Point defects in crystals that contain chlorine: maximum atomic spin moment, maximum gap near the Fermi level and change in volume per atom

Below are 6 point defects in crystals that contain chlorine with their maximum atomic spin moment, maximum gap near the Fermi level and change in volume per atom. All values come from r2SCAN calculations run in GPAW 26.7.0.

```
crystal    crystal structure                      defect  max. spin moment of an atom (μB)  max. gap near the Fermi level (eV)  change in volume (%)
TlCl                    Cmcm  Te-doped, cell of 24 atoms                               0.3                                 1.9                   1.9
CsClO3                P2_1/m                      25% Se                               0.2                                 4.6                   1.1
CaCl2                   Pnnm                      25% Sb                               0.4                                 2.0                   3.6
PbCl2                   Pnma                    12.5% Sb                               0.3                                 2.0                   3.0
SrCl2               fluorite                    12.5% Se                               0.3                                 4.2                   2.4
CaH2CClO3               C2/m  Te-doped, cell of 32 atoms                               0.4                                 1.9                   4.1
```

The change in volume per atom mostly follows the maximum atomic spin moment. A crystal whose maximum atomic spin moment is larger usually also has a larger change in volume per atom. At the two ends of the change in volume per atom range are Te-doped CaH2CClO3, with 4.1 %, and CsClO3 with 25% Se, with 1.1 %.